Calculations with vdW-DF-C09 in SIESTA gave the effective electron mass, mean nearest-neighbour distance, effective hole mass and minimum direct gap of the 8 crystals that contain germanium listed here.

| crystal | structure | electron mass (mₑ) | mean nearest-neighbour distance (Å) | hole mass (mₑ) | minimum direct gap (eV) |
|---|---|---|---|---|---|
| MgGeN2 | R-3m | 0.38 | 2.10 | 0.68 | 2.52 |
| Mg2GeO4 | spinel | 0.30 | 1.89 | 0.87 | 2.89 |
| Ge2As2Te4S | R3m | 0.17 | 2.80 | 0.23 | 0.52 |
| ScGe2SbTe5 | P3m1 | 0.23 | 2.93 | 0.09 | 0.35 |
| Ge3Pb5O8 | Imm2 | 0.30 | 2.17 | 3.35 | 0.90 |
| SiGeSn2O8 | C2/m | 0.20 | 1.88 | 2.34 | 0.89 |
| Ge2N2O | Cmc2_1 | 0.32 | 1.82 | 1.47 | 2.76 |
| CaGe4S5 | I4/mmm | 0.11 | 2.69 | 0.07 | 0.34 |

The largest mean nearest-neighbour distance was calculated for ScGe2SbTe5, at 2.93 Å, and the smallest mean nearest-neighbour distance for Ge2N2O, at 1.82 Å. A larger minimum direct gap mostly went together with a smaller mean nearest-neighbour distance. Compared with SiGeSn2O8, MgGeN2 had a larger minimum direct gap, 2.52 eV against 0.89 eV, but a larger mean nearest-neighbour distance, 2.10 Å against 1.88 Å, contrary to the tendency.